**Results for antimony-doped crystals: substitution energy, distance to the site's neighbours, maximum gap near the Fermi level and change in volume per atom**

In this table you will find 12 antimony-doped crystals. I computed their substitution energy, distance to the site's neighbours, maximum gap near the Fermi level and change in volume per atom with PBE, running Quantum ESPRESSO.

| crystal | crystal structure | defect | substitution energy (eV) | mean distance to neighbours (Å) | max. gap near the Fermi level (eV) | change in volume (%) |
|---|---|---|---|---|---|---|
| Sn5Se3S2 | C2/m | Sb-doped, cell of 30 atoms | 1.27 | 3.06 | 0.4 | 2.5 |
| GeSnTeS | R3m | Sb-doped, cell of 28 atoms | 1.25 | 2.67 | 0.4 | −0.2 |
| Pb6Te5Se | C2/m | Sb-doped, cell of 24 atoms | 1.34 | 3.18 | 0.5 | −0.9 |
| PbS | rock salt | Sb-doped, cell of 32 atoms | 2.07 | 2.92 | 0.6 | 0.1 |
| PbTe | rock salt | Sb-doped, cell of 32 atoms | 1.42 | 3.19 | 0.6 | −0.7 |
| HfVO4 | Pmn2_1 | Sb-doped, cell of 24 atoms | 3.05 | 2.03 | 0.7 | 2.5 |
| Ge3N4 | I-43d | Sb-doped, cell of 28 atoms | 3.12 | 2.09 | 0.8 | 3.8 |
| Mg2BeCd2Te5 | R3m | Sb-doped, cell of 30 atoms | 2.05 | 2.77 | 1.2 | −0.2 |
| SnSiO4 | C222_1 | Sb-doped, cell of 24 atoms | 1.41 | 2.01 | 1.3 | 1.3 |
| SiSnC2 | P3m1 | Sb-doped, cell of 32 atoms | 1.63 | 2.11 | 1.4 | −0.1 |
| Mg5ZnO6 | P2/m | Sb-doped, cell of 48 atoms | 5.06 | 2.30 | 2.3 | 4.4 |
| CaMgF4 | Cmmm | Sb-doped, cell of 24 atoms | 5.81 | 2.45 | 2.7 | 6.2 |

If I compare two crystals from the table, the one with the higher substitution energy more often than not has the larger maximum gap near the Fermi level. Not every pair fits. For Sb-doped PbS and Sb-doped SnSiO4 the substitution energy is 2.07 eV and 1.41 eV, the maximum gap near the Fermi level 0.6 eV and 1.3 eV, so Sb-doped PbS has the smaller maximum gap near the Fermi level in spite of its higher substitution energy. Of the crystals in the table, Sb-doped CaMgF4 has the highest substitution energy (5.81 eV) and Sb-doped GeSnTeS the lowest (1.25 eV). All defects here carry no charge. Their energies assume that atoms are exchanged with the pure elements.